Each row of the table is one of 17 sheets that contain indium. The columns give the energy above the bulk, minimum direct gap and ionisation energy. All entries were obtained with PBE+D3(BJ) in Quantum ESPRESSO 7.5.

```
crystal,form,energy above the bulk (J/m²),minimum direct gap (eV),ionisation energy (eV)
InAgCl4,single layer,0.2,2.04,6.6
InClO,2 layers,0.2,2.79,7.7
LiInI2Br2,single layer,0.2,1.74,6.7
InBrO,2 layers,0.2,2.25,7.2
MgIn2Se4,single layer,0.3,0.84,5.3
In8Se5S3,single layer,0.3,1.80,6.1
In4Se3S,2 layers,0.3,1.21,5.7
GaInSe2,4 layers,0.3,0.77,5.5
In2S3,single layer,0.3,1.26,6.9
In3Se2S,2 layers,0.3,1.24,5.8
In2NCl,single layer,0.3,1.00,5.6
InCuP2Se6,single layer,0.4,0.60,5.0
InBiSe3,single layer,0.4,0.65,5.7
In2Cd2O5,2 layers,0.4,0.78,7.6
InCuTe2,2 layers,0.5,0.42,4.4
InSb2S4Cl,2 layers,0.5,1.60,5.9
InSe,4 layers,0.5,1.31,5.4
```

The ionisation energy ranges from 4.4 eV for InCuTe2 to 7.7 eV for InClO. Crystals with a larger minimum direct gap mostly have a higher ionisation energy as well. InSb2S4Cl and In2Cd2O5 go against this tendency. InSb2S4Cl has the larger minimum direct gap, 1.60 eV against 0.78 eV. Yet its ionisation energy is lower, 5.9 eV against 7.6 eV. A similar minimum direct gap does not imply a similar ionisation energy. GaInSe2 has 0.77 eV and In2Cd2O5 has 0.78 eV. The ionisation energies are 5.5 eV and 7.6 eV. The 3 crystals that contain oxygen have a mean ionisation energy of 7.5 eV. The others have a mean of 5.8 eV.